## Crystals of space group C2/m: volume per atom, density, formation energy and minimum direct gap

Given: the volume per atom, density, formation energy and minimum direct gap of 13 crystals of space group C2/m, as calculated with r2SCAN+D3(BJ) in VASP.

```
crystal      volume per atom (Å³)  density (g/cm³)  formation energy (eV/atom)  minimum direct gap (eV)
Sb2AsS2                      24.4             5.22                       -0.26                     0.55
SnSeS                        24.7             5.16                       -0.50                     1.42
W2TeS3                       19.8             8.28                       -0.73                     1.48
InCuI4                       33.5             5.67                       -0.65                     0.43
Sb2Te2Se                     31.0             6.19                       -0.16                     0.27
Bi4Te3S3                     31.4             6.96                       -0.32                     0.18
Pt3SnSe8                     22.7             8.15                       -0.46                     0.71
AsPTe3                       27.9             5.81                        0.11                     0.63
ZrHfS4                       22.4             4.91                       -1.88                     1.22
SnH4N2F2                      9.2             3.81                       -1.12                     3.88
Ga2Se5                       24.8             5.10                       -0.46                     1.77
Mg3Bi2S2Cl8                  24.3             3.83                       -1.41                     2.37
WMoSe4                       20.5             8.04                       -0.69                     1.45
```

Where the minimum direct gap is larger, the volume per atom tends to be smaller. Compare Ga2Se5 and Pt3SnSe8: Ga2Se5 has the larger minimum direct gap (1.77 eV, 0.71 eV), but the larger volume per atom (24.8 Å³, 22.7 Å³). Averaged over the 3 crystals that contain tin, the minimum direct gap is 2.00 eV, against 1.03 eV for the others. The minimum direct gap ranges from 0.18 eV for Bi4Te3S3 to 3.88 eV for SnH4N2F2.